Results for crystals of two elements: formation energy and maximum atomic spin moment

Listed below are 8 crystals of two elements together with their formation energy and maximum atomic spin moment. These quantities were computed with r2SCAN+rVV10, and the calculations were run in VASP.

```
crystal             formation energy (eV/atom)  max. spin moment of an atom (μB)
FeO (rock salt)                          -1.31                             3.677
MnFe3 (Cu3Au type)                        0.13                             3.573
FePd3 (Cu3Au type)                       -0.16                             3.510
FeNi (CsCl type)                          0.04                             3.072
FeCo (CsCl type)                         -0.23                             3.028
MnAl (P4/mmm)                            -0.33                             2.756
NiBr2 (R-3m)                             -0.90                             1.506
TiCu7 (Fm-3m)                             0.10                             0.710
```

In the present set, the maximum atomic spin moment offers no clear indication of the formation energy. The formation energy ranges from -1.31 eV/atom for FeO to 0.13 eV/atom for MnFe3.